Values of gap between filled and empty levels and maximum shift of a host atom were calculated for 15 point defects in crystals that contain selenium using r2SCAN in VASP and are tabulated here.

| crystal | crystal structure | defect | gap between filled and empty levels (eV) | max. shift of a host atom (Å) |
|---|---|---|---|---|
| Ge6Te5Se | Cm | Te vacancy (site 1 of 5), cell of 35 atoms | 0.3 | 0.71 |
| GaSe | – | Ga vacancy, sheet, cell of 35 atoms | 0.0 | 1.18 |
| Sn3TeSe2 | Immm | Sn vacancy (site 2 of 2), cell of 29 atoms | 0.0 | 0.18 |
| ThSeO | P4/nmm | O vacancy, cell of 23 atoms | 0.7 | 0.05 |
| Pb4Se3S | P4/mmm | S vacancy, cell of 31 atoms | 0.0 | 0.13 |
| Zn2SeS | R3m | S-on-Se antisite, cell of 28 atoms | 2.1 | 0.09 |
| Mg4TeSe2S | Cm | S-on-Te antisite, cell of 32 atoms | 2.8 | 0.27 |
| Mg3Zn2CdSe6 | P3m1 | Se vacancy (site 2 of 6), cell of 35 atoms | 1.9 | 0.66 |
| Hf2Sn2SeS7 | Cm | Sn-on-Hf antisite, cell of 24 atoms | 0.7 | 0.13 |
| GeAsSe | – | Ge vacancy (site 1 of 2), sheet, cell of 23 atoms | 0.9 | 0.92 |
| Ga4TeSeS2 | – | Ga-on-Te antisite, sheet, cell of 32 atoms | 0.0 | 0.52 |
| SnPb2Se3 | P-3m1 | Pb vacancy, cell of 23 atoms | 0.3 | 0.26 |
| Zn3SeS2 | P3m1 | Li interstitial, cell of 37 atoms | 0.0 | 0.19 |
| Zn2HgSeS2 | P3m1 | Se vacancy (next to 1 Hg and 3 Zn), cell of 35 atoms | 0.5 | 1.64 |
| In2Se3 | P6_1 | Se vacancy (site 3 of 3), cell of 29 atoms | 1.5 | 0.74 |

The maximum shift of a host atom ranges from 0.05 Å for the O vacancy in ThSeO to 1.64 Å for the Se vacancy in Zn2HgSeS2. The data give no clear connection between gap between filled and empty levels and maximum shift of a host atom.